Below are work function, density of states near the Fermi level and surface energy for 12 films with (100) faces. All values come from PBE calculations run in GPAW.

<table>
<tr><th>crystal</th><th>crystal structure</th><th>film</th><th>work function (eV)</th><th>DOS within 0.2 eV of the Fermi level (states/eV per atom)</th><th>surface energy (J/m²)</th></tr>
<tr><td>ZrTi5N6(100)</td><td>C2/m</td><td>13.0 Å</td><td>3.0</td><td>0.446</td><td>1.49</td></tr>
<tr><td>CuAu3Sn4(100)</td><td>C2/m</td><td>11.0 Å</td><td>4.5</td><td>0.514</td><td>0.77</td></tr>
<tr><td>TaW(100)</td><td>Cmmm</td><td>11.3 Å</td><td>4.0</td><td>1.111</td><td>3.45</td></tr>
<tr><td>LaIrSi3(100)</td><td>I4mm</td><td>8.6 Å</td><td>4.0</td><td>0.477</td><td>1.22</td></tr>
<tr><td>TiVW2N2(100)</td><td>Imm2</td><td>6.3 Å</td><td>3.9</td><td>0.750</td><td>1.95</td></tr>
<tr><td>AgAu5(100)</td><td>C2/m</td><td>14.3 Å</td><td>5.1</td><td>0.292</td><td>0.65</td></tr>
<tr><td>LiAl3(100)</td><td>I4/mmm</td><td>10.1 Å</td><td>4.0</td><td>0.397</td><td>0.89</td></tr>
<tr><td>HfTi2(100)</td><td>C2/m</td><td>15.9 Å</td><td>3.4</td><td>1.283</td><td>2.06</td></tr>
<tr><td>WSi2(100)</td><td>I4/mmm</td><td>4.8 Å</td><td>5.0</td><td>0.845</td><td>2.63</td></tr>
<tr><td>Si3GeC2(100)</td><td>I-4m2</td><td>4.9 Å</td><td>5.0</td><td>0.336</td><td>1.33</td></tr>
<tr><td>GaAu(100)</td><td>Pnma</td><td>9.3 Å</td><td>4.3</td><td>0.380</td><td>0.75</td></tr>
<tr><td>AuPd(100)</td><td>P4/nmm</td><td>8.6 Å</td><td>5.0</td><td>0.999</td><td>1.25</td></tr>
</table>

At 1.283 states/eV per atom, the density of states near the Fermi level of HfTi2(100) is the highest in the table. At 0.292 states/eV per atom, that of AgAu5(100) is the lowest. A higher density of states near the Fermi level tends to come with a higher surface energy. The trend does not always hold. CuAu3Sn4(100) has a higher density of states near the Fermi level than Si3GeC2(100) (0.514 states/eV per atom against 0.336 states/eV per atom), yet its surface energy is lower: 0.77 J/m² compared with 1.33 J/m². The mean density of states near the Fermi level is 0.902 states/eV per atom among the 3 crystals that contain tungsten and 0.569 states/eV per atom among the others.